The table lists Debye temperature and maximum zone-centre phonon frequency without LO shift for 8 crystals with the zinc-blende structure, calculated at the r2SCAN+D3(BJ) level with VASP 6.6.1.

| crystal | elastic Debye temperature (K) | max. phonon at Γ, no LO shift (cm⁻¹) |
|---|---|---|
| BAs | 706 | 708.0 |
| AlAs | 408 | 364.7 |
| AlSb | 298 | 320.2 |
| InP | 306 | 301.3 |
| GaAs | 348 | 270.9 |
| GaSb | 260 | 225.2 |
| InAs | 249 | 214.1 |
| InSb | 204 | 178.5 |

BAs has the highest maximum zone-centre phonon frequency without LO shift (708.0 cm⁻¹), InSb the lowest (178.5 cm⁻¹). Where the maximum zone-centre phonon frequency without LO shift is higher, the Debye temperature is usually higher too. Compared with GaAs, AlSb has a higher maximum zone-centre phonon frequency without LO shift, 320.2 cm⁻¹ against 270.9 cm⁻¹, but a lower Debye temperature, 298 K against 348 K. Down the group, the maximum zone-centre phonon frequency without LO shift falls at each step: BAs 708.0 cm⁻¹, AlAs 364.7 cm⁻¹, GaAs 270.9 cm⁻¹, InAs 214.1 cm⁻¹.